### The distance to the site's neighbours and change in volume per atom of point defects in crystals that contain zirconium

For 7 point defects in crystals that contain zirconium, the distance to the site's neighbours and change in volume per atom were calculated with PET-OMat-S using UPET, and the results are gathered in the following table.

| crystal | crystal structure | defect | mean distance to neighbours (Å) | change in volume (%) |
|---|---|---|---|---|
| ZrSi2 | Cmcm | Mo-doped, cell of 30 atoms | 2.748 | -1.9 |
| ZrNi5 | F-43m | Ti-doped, cell of 24 atoms | 2.758 | -1.4 |
| SrCaZr2Al8 | R3m | Nb-doped, cell of 48 atoms | 3.175 | -0.6 |
| ZrSe2 | P2_1/c | 12.5% Nb | 2.705 | 0.1 |
| ZrNb5CN5 | P3m1 | 5% O | 2.296 | 0.1 |
| ZrTaB2 | R-3m | 12.5% Cl | 2.516 | 3.4 |
| Zr3HfN4 | Imm2 | 12.5% Cl | 2.508 | 6.4 |

The largest change in volume per atom in the table is found for Zr3HfN4 with 12.5% Cl, namely 6.4 %, and the smallest for Mo-doped ZrSi2, namely -1.9 %. The change in volume per atom and the distance to the site's neighbours tend to run in opposite directions here: a larger change in volume per atom usually goes together with a smaller distance to the site's neighbours. Nb-doped SrCaZr2Al8 runs against this tendency: its change in volume per atom of -0.6 % is larger than that of Mo-doped ZrSi2 (-1.9 %), yet its distance to the site's neighbours, 3.175 Å, is larger than the 2.748 Å found for Mo-doped ZrSi2.